**Table of formation energy and mean nearest-neighbour distance for crystals that contain tantalum**

Using PBEsol as implemented in CP2K, the formation energy and mean nearest-neighbour distance were computed for 18 crystals that contain tantalum. The table summarizes these values. Unlike the other columns, the mean atomic mass is not calculated but is fixed by the chemical formula.

| crystal | formation energy (eV/atom) | mean atomic mass (u) | mean nearest-neighbour distance (Å) |
|---|---|---|---|
| TaCo3Ru3Mo (P4mm) | -0.10 | 95 | 2.57 |
| SrCaTa2O6 (Imm2) | -3.01 | 59 | 2.11 |
| TaNb2VO10 (Cm) | -2.61 | 41 | 1.86 |
| TaSbSe5 (I4mm) | 0.14 | 100 | 2.50 |
| TaWCN (Pmm2) | -0.75 | 98 | 2.18 |
| Ta3NbAl4 (I4/mmm) | -0.23 | 93 | 2.81 |
| TiTaNbCo9 (P4mm) | -0.24 | 71 | 2.51 |
| Ca2TaBiO6 (I4/m) | -2.49 | 57 | 2.11 |
| Zr2TiTaSi4 (Pm) | -0.85 | 65 | 2.54 |
| Ta3Nb (Fm-3m) | 0.00 | 159 | 2.84 |
| Ta2O5 (Pbam) | -2.90 | 63 | 1.85 |
| TaNb3Al8 (Cm) | -0.31 | 56 | 2.70 |
| TaWCN (P31m) | -0.78 | 98 | 2.18 |
| TaWSi3Ge (P4mm) | -0.36 | 87 | 2.64 |
| TaAg4 (I4/m) | 0.34 | 122 | 2.83 |
| Ta3WO8 (Cmmm) | -2.57 | 71 | 1.99 |
| TaC (P3m1) | -0.11 | 96 | 2.06 |
| TaNbP2 (Imm2) | -1.05 | 84 | 2.52 |

In this set, Ta3Nb stands at the top in mean nearest-neighbour distance, with 2.84 Å, and Ta2O5 at the bottom, with 1.85 Å. As a rule, though not without exceptions, the crystals whose formation energy is higher are also those whose mean nearest-neighbour distance is larger. The comparison of TaC with Zr2TiTaSi4 runs against this pattern. Although TaC has a higher formation energy (-0.11 eV/atom versus -0.85 eV/atom), its mean nearest-neighbour distance of 2.06 Å is smaller than that of Zr2TiTaSi4 (2.54 Å).